Calculated values of volume per atom and density for crystals that contain cerium

The table collects the calculated volume per atom and density of 13 crystals that contain cerium, obtained with PBE as implemented in the unnamed plane-wave code.

| crystal | volume per atom (Å³) | density (g/cm³) |
|---|---|---|
| CeC (zinc blende) | 20.71 | 6.099 |
| KBaCeBiO6 (F-43m) | 16.30 | 6.332 |
| Ba2CeSnO6 (Fm-3m) | 16.16 | 6.469 |
| CeSb (rock salt) | 32.75 | 6.639 |
| CeO2 (fluorite) | 13.60 | 7.005 |
| CeO2 (Imm2) | 13.60 | 7.007 |
| CeO2 (R3m) | 13.60 | 7.008 |
| CePd2Si2 (I4/mmm) | 17.75 | 7.655 |
| Ce3HfO8 (Pm-3m) | 12.93 | 7.778 |
| Ce2HfO6 (P-3m1) | 12.73 | 8.041 |
| CeHf3O8 (Cmmm) | 13.61 | 8.172 |
| CeHf3O8 (P4/mmm) | 11.65 | 9.548 |
| CeHf3O8 (I4/mmm) | 11.64 | 9.550 |

Across the table, a higher density mostly coincides with a smaller volume per atom. Counter to the trend, CePd2Si2 shows a volume per atom of 17.75 Å³, which is larger than the 13.60 Å³ found for CeO2 (fluorite), even though CePd2Si2 has the higher density (7.655 g/cm³ against 7.005 g/cm³). That CePd2Si2 is denser than CeO2 (fluorite) despite its larger volume per atom follows from the mean atomic mass: 81.83 u for CePd2Si2, compared with 57.37 u for CeO2 (fluorite). The 10 crystals that contain oxygen have a mean volume per atom of 13.58 Å³, compared with 23.74 Å³ for the remaining crystals.